Crystals of three elements: minimum direct gaps

The table lists the minimum direct gaps of 10 crystals of three elements, calculated with r2SCAN0 in VASP. Prior to these calculations, the structures were relaxed with rev-vdW-DF2. Unlike the other columns, the mean atomic mass follows directly from the formula.

```
crystal  structure  mean atomic mass (u)  minimum direct gap (eV)
Pb2SeS      Pmn2_1                131.36                    1.673
Sn3PbO4         Cm                 78.42                    3.157
CdSn3O4         Cm                 66.57                    2.389
MnPSe3        C2/m                 64.56                    3.035
Ge2SeS      Pmn2_1                 64.07                    2.602
GeSn3O4         Cm                 61.59                    3.502
Ga2NCl       P-6m2                 47.23                    1.896
MnPS3         C2/m                 36.42                    3.866
MnPO3         C2/m                 26.78                    6.353
AlBN2         Amm2                 16.45                    5.430
```

- MnPO3 shows the largest minimum direct gap, 6.353 eV, while Pb2SeS shows the smallest minimum direct gap, 1.673 eV.
- Across the table, the mean atomic mass generally falls as the minimum direct gap rises.
- The tendency does not hold for Sn3PbO4 and Ga2NCl. The minimum direct gap of Sn3PbO4 is larger, 3.157 eV against 1.896 eV, but its mean atomic mass, 78.42 u, is higher than that of Ga2NCl, 47.23 u.